# Calculated distance to the site's neighbours and change in volume per atom for point defects in crystals that contain germanium

The table below covers 14 point defects in crystals that contain germanium and gives the distance to the site's neighbours and change in volume per atom of each. PBEsol calculations in GPAW supply every value.

```json
[
  {"crystal": "Si2GeC", "crystal structure": "Cm", "defect": "25% N", "mean distance to neighbours (Å)": 2.115, "change in volume (%)": 5.3},
  {"crystal": "Si5Ge3", "crystal structure": "P-43m", "defect": "10% In", "mean distance to neighbours (Å)": 2.503, "change in volume (%)": 3.9},
  {"crystal": "BaHfGe2Cl", "crystal structure": "Cc", "defect": "25% Sn", "mean distance to neighbours (Å)": 2.839, "change in volume (%)": 3.5},
  {"crystal": "SiGe", "crystal structure": "Imm2", "defect": "In-doped, cell of 30 atoms", "mean distance to neighbours (Å)": 2.560, "change in volume (%)": 1.8},
  {"crystal": "Pd3Pt3Si2Ge", "crystal structure": "Amm2", "defect": "16.7% Cd", "mean distance to neighbours (Å)": 2.821, "change in volume (%)": 1.8},
  {"crystal": "SiGe2", "crystal structure": "P3m1", "defect": "4.17% Sb", "mean distance to neighbours (Å)": 2.589, "change in volume (%)": 1.6},
  {"crystal": "GeSn", "crystal structure": "P3m1", "defect": "25% In, +1% biaxial strain in the (0001) plane", "mean distance to neighbours (Å)": 2.784, "change in volume (%)": 1.5},
  {"crystal": "Si5Ge2C", "crystal structure": "Pmm2", "defect": "Sn-doped, cell of 32 atoms", "mean distance to neighbours (Å)": 2.411, "change in volume (%)": 1.5},
  {"crystal": "Si2GeSnC2", "crystal structure": "P3m1", "defect": "N-doped, cell of 24 atoms", "mean distance to neighbours (Å)": 2.175, "change in volume (%)": 0.8},
  {"crystal": "Ga5GeSn2", "crystal structure": "P3m1", "defect": "5% As", "mean distance to neighbours (Å)": 2.765, "change in volume (%)": 0.8},
  {"crystal": "Si2Ge2SnC", "crystal structure": "P3m1", "defect": "12.5% Ga", "mean distance to neighbours (Å)": 2.390, "change in volume (%)": 0.4},
  {"crystal": "Si3Ge4Sn", "crystal structure": "Cm", "defect": "8.33% Ga", "mean distance to neighbours (Å)": 2.455, "change in volume (%)": 0.3},
  {"crystal": "GeTe", "crystal structure": "R3m", "defect": "Al-doped, cell of 32 atoms", "mean distance to neighbours (Å)": 2.825, "change in volume (%)": -1.0},
  {"crystal": "Si3Ge", "crystal structure": "Pm", "defect": "P-doped, cell of 24 atoms", "mean distance to neighbours (Å)": 2.356, "change in volume (%)": -1.5}
]
```

Si2GeC with 25% N shows the smallest distance to the site's neighbours (2.115 Å), while BaHfGe2Cl with 25% Sn shows the largest (2.839 Å). We see no clear link between the change in volume per atom and the distance to the site's neighbours across this table. The mean distance to the site's neighbours is 2.273 Å among the 4 crystals that contain carbon and 2.650 Å among the others.